## Maximum gap near the Fermi level, maximum shift of a host atom and outward shift of the neighbours of point defects in crystals that contain oxygen

All of the numbers in the following table come from calculations with PBEsol, run in the unnamed plane-wave code. They give the maximum gap near the Fermi level, maximum shift of a host atom and outward shift of the neighbours of 15 point defects in crystals that contain oxygen.

```
crystal     crystal structure                                                                         defect  max. gap near the Fermi level (eV)  max. shift of a host atom (Å)  mean outward shift of neighbours (Å)
Zr2HfTiO8               I-42m                                            Hf-on-Zr antisite, cell of 24 atoms                                3.46                           0.01                                 −0.01
MgZn7O8                  Amm2                              Mg-on-Zn antisite (site 3 of 4), cell of 32 atoms                                1.00                           0.02                                  0.00
MgZnO2                   R-3m  Mg-on-Zn antisite, −1.5% biaxial strain in the (0001) plane, cell of 28 atoms                                2.83                           0.02                                 −0.02
LaTaO4                   C2/c                                      O vacancy (4-fold site), cell of 23 atoms                                2.52                           0.12                                  0.03
TaNbAl2O8                  Cm                                      O vacancy (site 4 of 8), cell of 35 atoms                                2.57                           0.12                                 −0.04
HfTiO4                     Pc                                            Hf-on-Ti antisite, cell of 24 atoms                                3.06                           0.16                                  0.10
Al2Ga2SnO8               C2/m                                      O vacancy (site 3 of 4), cell of 38 atoms                                1.84                           0.19                                 −0.19
GaInCu2O4               P-3m1                                                   Ga vacancy, cell of 31 atoms                                0.29                           0.23                                  0.20
ScAlO3                    R3c                                                   Al vacancy, cell of 39 atoms                                4.45                           0.29                                  0.17
TaAlO4                   P2/c                                                   Ta vacancy, cell of 23 atoms                                3.16                           0.31                                  0.14
Li3Al2GaO6               C2/m                                      O vacancy (site 2 of 2), cell of 47 atoms                                3.65                           0.37                                  0.01
Ba2LaTaO6                 R-3                                                   Ba vacancy, cell of 39 atoms                                3.71                           0.37                                  0.37
La2Ti2O7               Cmc2_1                                      O vacancy (site 3 of 7), cell of 43 atoms                                2.63                           0.39                                  0.07
Nb2O5                    Pbam                                      O vacancy (site 3 of 3), cell of 27 atoms                                2.68                           0.49                                  0.49
Na7Al3O8                  P-1                                     Al vacancy (site 3 of 3), cell of 35 atoms                                2.53                           0.86                                  0.33
```

For these crystals, the outward shift of the neighbours varies without any clear link to the maximum gap near the Fermi level. Of all the crystals listed, the Al vacancy in ScAlO3 has the largest maximum gap near the Fermi level (4.45 eV) and the Ga vacancy in GaInCu2O4 the smallest (0.29 eV). Averaged over the 3 crystals that contain gallium, the maximum gap near the Fermi level is 1.93 eV. For all the other crystals, the average is 2.88 eV.